Listed below are 13 films with (010) faces with their density of states near the Fermi level, surface energy and net spin moment per atom, calculated in the unnamed plane-wave code at the PBEsol level.

| crystal | crystal structure | film | DOS within 0.2 eV of the Fermi level (states/eV per atom) | surface energy (J/m²) | net moment per atom (μB) |
|---|---|---|---|---|---|
| MnW(010) | Cmm2 | 6.4 Å | 1.222 | 3.20 | 0.6 |
| FeCoNi(010) | Imm2 | 8.8 Å | 1.175 | 2.82 | 1.7 |
| NiCu2Pt(010) | C2/m | 3.9 Å | 0.915 | 2.30 | 0.3 |
| Fe3NiPdPt(010) | Amm2 | 7.4 Å | 0.911 | 2.47 | 1.7 |
| Fe2Co(010) | Fmmm | 6.0 Å | 0.889 | 2.75 | 2.3 |
| CoCu5Pt(010) | Cm | 3.9 Å | 0.759 | 2.05 | 0.3 |
| Mn2CoNiP2(010) | P2_1/m | 6.8 Å | 0.730 | 2.34 | 1.0 |
| Mn3As2(010) | C2/m | 3.5 Å | 0.682 | 1.31 | 1.6 |
| Co2Pd4Si3(010) | Amm2 | 15.5 Å | 0.642 | 2.25 | 0.1 |
| FeNiB2(010) | Amm2 | 5.7 Å | 0.529 | 3.30 | 0.2 |
| NbVO4(010) | P2_1/c | 9.4 Å | 0.420 | 0.99 | 0.3 |
| Zr4CrN5(010) | Immm | 9.0 Å | 0.313 | 1.43 | 0.3 |
| Sr3Fe2O5(010) | Immm | 3.8 Å | 0.289 | 0.98 | 0.8 |

Ordering the crystals by surface energy shows that the density of states near the Fermi level is generally higher where the surface energy is higher. Compared with NiCu2Pt(010), FeNiB2(010) has a higher surface energy (3.30 J/m² against 2.30 J/m²) but a density of states near the Fermi level that is lower (0.529 states/eV per atom against 0.915 states/eV per atom). This pair runs against the tendency. Of all entries, MnW(010) has the highest density of states near the Fermi level (1.222 states/eV per atom) and Sr3Fe2O5(010) the lowest density of states near the Fermi level (0.289 states/eV per atom).